Results for crystals that contain tantalum: effective electron mass, effective hole mass and minimum direct gap

Values of effective electron mass, effective hole mass and minimum direct gap for 8 crystals that contain tantalum are given below. They were calculated with SIESTA at the PBE level. The geometries used here come from a prior r2SCAN relaxation. Unlike the other columns, the mean atomic mass follows directly from the formula.

\begin{tabular}{lrrrrr}
\hline
crystal & structure & electron mass (mₑ) & hole mass (mₑ) & mean atomic mass (u) & minimum direct gap (eV) \\
\hline
TaNbSe5 & Pmm2 & 1.07 & 0.899 & 95.5 & 0.687 \\
Ba2TaInO6 & P4/mmm & 0.45 & 0.650 & 66.6 & 1.958 \\
TaNbS5 & Pmm2 & 1.01 & 1.730 & 62.0 & 0.875 \\
Ba2ScTaO6 & Amm2 & 0.63 & 1.647 & 59.7 & 1.653 \\
ScTaSn2O6 & Amm2 & 0.39 & 0.583 & 55.9 & 2.508 \\
TaNbO5 & Pmm2 & 0.66 & 2.038 & 50.6 & 2.490 \\
ScTaO4 & I4\_1/a & 1.65 & 1.698 & 48.3 & 4.064 \\
ScTaGe2O6 & Amm2 & 0.57 & 0.842 & 46.7 & 3.072 \\
\hline
\end{tabular}

The minimum direct gap and the mean atomic mass tend to move in opposite directions in this table. The tendency does not hold for Ba2TaInO6 and TaNbS5. Here Ba2TaInO6 has the larger minimum direct gap, 1.958 eV against 0.875 eV, but a higher mean atomic mass, 66.6 u against 62.0 u.